The table lists effective hole mass and band gap for 9 crystals that contain sulfur, calculated at the r2SCAN level with VASP. The underlying crystal structures were obtained by relaxation with HSE06+D3. The column of mean atomic mass follows directly from each formula. Such calculations do not show whether all of these crystals can be made, and some exist only on paper.

```
crystal              mean atomic mass (u)  hole mass (mₑ)  band gap (eV)
CS2 (Pbcn)                             25             1.4           3.39
Bi6Te3Se4S2 (P-1)                     134             0.7           1.29
H4CSN2 (P-42_1m)                       10             2.3           4.06
H3C4S3N (P2_1/c)                       15             1.2           0.81
SO2 (Aea2)                             21             2.1           3.22
Bi3Sb3Te3Se4S2 (P1)                   117             0.9           0.91
Sb6Te3Se4S2 (P-1)                     100             0.4           0.89
WS2 (R3m)                              83             0.7           1.28
Bi2TeSeS (C2/m)                       131             0.3           0.64
```

The band gap ranges from 0.64 eV for Bi2TeSeS to 4.06 eV for H4CSN2. A larger band gap tends to go with a larger effective hole mass.

One departure: Bi6Te3Se4S2 exceeds H3C4S3N in band gap (1.29 eV against 0.81 eV), while its effective hole mass of 0.7 mₑ is smaller than the 1.2 mₑ of H3C4S3N. The 4 crystals that contain selenium have a mean band gap of 0.93 eV, against 2.55 eV for the rest.